For 8 crystals that contain selenium, the effective electron mass and band gap were calculated with mBJ in VASP. The results follow. The crystal structures were relaxed beforehand with r2SCAN+D3(BJ).

| crystal | electron mass (mₑ) | band gap (eV) |
|---|---|---|
| Se2C (Pnma) | 1.4 | 2.45 |
| Th2Se3S3 (Pm) | 0.7 | 2.20 |
| Al8Te2Se3S3 (Cm) | 0.5 | 1.90 |
| Hg2SeS (P2_1/m) | 0.6 | 1.88 |
| ThSe3 (P2_1/m) | 0.5 | 1.76 |
| In8Te2Se3S3 (Cm) | 0.2 | 1.25 |
| In2Se2S (P-3m1) | 0.4 | 0.99 |
| InSbSe3 (R3m) | 0.2 | 0.86 |

Crystals with a larger band gap tend to have a larger effective electron mass as well. Al8Te2Se3S3 and Hg2SeS depart from this. Al8Te2Se3S3 has the larger band gap (1.90 eV against 1.88 eV), yet its effective electron mass is smaller (0.5 mₑ against 0.6 mₑ). The 3 crystals that contain indium have a mean effective electron mass of 0.3 mₑ, against 0.7 mₑ for the others.